# On the minimum direct gap and effective electron mass of crystals that contain silver

The following table holds calculated minimum direct gap and effective electron mass for 6 crystals that contain silver. The calculations used rSCAN and were run in Quantum ESPRESSO 7.5. The geometries come from an earlier relaxation with r2SCAN. The mean atomic mass is not a result of the calculations but follows directly from the formula.

```
crystal,structure,minimum direct gap (eV),mean atomic mass (u),electron mass (mₑ)
AgI,zinc blende,1.730,117.39,0.202
RbAgCl2,P-3m1,3.083,66.06,0.368
CsAgCl2,P-3m1,3.148,77.92,0.358
ScAg3Cl4F2,I4/mmm,3.152,54.84,0.577
KAgCl2,P-3m1,3.193,54.47,0.386
AgCl,rock salt,3.476,71.66,0.279
```

Crystals with a larger effective electron mass tend to have a lower mean atomic mass, though not without exception. Compare CsAgCl2 and AgCl: the first has the larger effective electron mass, 0.358 mₑ against 0.279 mₑ, but its mean atomic mass is higher, 77.92 u against 71.66 u. Along KAgCl2 0.386 mₑ, RbAgCl2 0.368 mₑ, CsAgCl2 0.358 mₑ, where a single element moves down its group, the effective electron mass drops at every step.